### Volume per atom and density of crystals of space group Pm-3m

Calculations with PBE+SOC in the unnamed plane-wave code gave the volume per atom and density of the 11 crystals of space group Pm-3m listed here. Mean atomic masses were taken from the composition given by each formula and were not part of the calculated results.

| crystal | mean atomic mass (u) | volume per atom (Å³) | density (g/cm³) |
|---|---|---|---|
| Ge | 73 | 19.90 | 6.1 |
| Ag | 108 | 20.83 | 8.6 |
| Ga | 70 | 20.17 | 5.7 |
| Bi | 209 | 36.27 | 9.6 |
| Te | 128 | 33.01 | 6.4 |
| As | 75 | 20.33 | 6.1 |
| Sb | 122 | 30.08 | 6.7 |
| Cd | 112 | 26.83 | 7.0 |
| Au | 197 | 20.52 | 15.9 |
| Cd3HgO4 | 75 | 13.90 | 9.0 |
| Pb | 207 | 34.80 | 9.9 |

The table showed a tendency for crystals of higher mean atomic mass to have a higher density. Not every crystal followed this tendency. Te, with a mean atomic mass of 128 u, had a higher mean atomic mass than Cd3HgO4 (75 u), yet its density of 6.4 g/cm³ was lower than the 9.0 g/cm³ of Cd3HgO4. Despite having heavier atoms, Te was less dense than Cd3HgO4. Each atom took up 33.01 Å³, against 13.90 Å³ for Cd3HgO4, and this explained the result. The highest density was calculated for Au, at 15.9 g/cm³, and the lowest density for Ga, at 5.7 g/cm³.